## Calculated densities of states near the Fermi level for crystals that contain barium

Calculated with r2SCAN in VASP: densities of states near the Fermi level for 7 crystals that contain barium. All structures had been relaxed with PBE before these calculations. Mean atomic mass is taken from the formula alone.

| crystal | structure | mean atomic mass (u) | DOS within 0.2 eV of the Fermi level (states/eV per atom) |
|---|---|---|---|
| BaReBi2 | I-4m2 | 185 | 0.7 |
| Ba3La2Bi3 | P-4m2 | 165 | 1.1 |
| BaTaAl4Au4 | P4mm | 121 | 0.5 |
| BaSbBr | Fmmm | 113 | 0.6 |
| BaLaAl2Ge2 | Pmm2 | 79 | 0.4 |
| BaSrRuPbO6 | I-4 | 63 | 0.2 |
| BaZrNbPbO6 | P4mm | 62 | 0.3 |

The highest density of states near the Fermi level belongs to Ba3La2Bi3 (1.1 states/eV per atom), the lowest density of states near the Fermi level to BaSrRuPbO6 (0.2 states/eV per atom). On the whole, mean atomic mass follows density of states near the Fermi level: the higher the density of states near the Fermi level, the higher the mean atomic mass, with exceptions. One exception: the density of states near the Fermi level of Ba3La2Bi3 is higher than that of BaReBi2, 1.1 states/eV per atom against 0.7 states/eV per atom, yet its mean atomic mass, 165 u, is lower than 185 u.